# Crystals that contain tin, density and mean nearest-neighbour distance

Below are density and mean nearest-neighbour distance for 8 crystals that contain tin. The values were computed with PBEsol, using the unnamed plane-wave code. The column of mean atomic mass follows directly from each formula.

| crystal | density (g/cm³) | mean atomic mass (u) | mean nearest-neighbour distance (Å) |
|---|---|---|---|
| SnO2 (Pbcn) | 7.0 | 50.24 | 2.04 |
| NbSiSnC (Cm) | 6.5 | 62.93 | 2.16 |
| Si6Ge7Sn (C2) | 4.3 | 56.83 | 2.41 |
| GeSn (P-3m1) | 5.5 | 95.67 | 2.61 |
| Cu2HgSnTe4 (I-42m) | 6.7 | 119.60 | 2.62 |
| InCoAu2Sn2 (Immm) | 11.6 | 134.19 | 2.74 |
| Zn3InAg3Sn (Pm) | 8.6 | 94.16 | 2.75 |
| HgSnPb2Te4 (P2/m) | 8.3 | 155.51 | 3.11 |

The mean nearest-neighbour distance of HgSnPb2Te4, 3.11 Å, is the largest in the table. That of SnO2, 2.04 Å, is the smallest. Mean nearest-neighbour distance and mean atomic mass tend to rise together: where mean nearest-neighbour distance is larger, mean atomic mass is mostly higher. The tendency does not hold for Zn3InAg3Sn and Cu2HgSnTe4. Although the mean nearest-neighbour distance of Zn3InAg3Sn (2.75 Å) is larger than that of Cu2HgSnTe4 (2.62 Å), its mean atomic mass (94.16 u) is lower than that of Cu2HgSnTe4 (119.60 u). Whether each crystal can be synthesized is not established by these calculations, and some are known only on paper.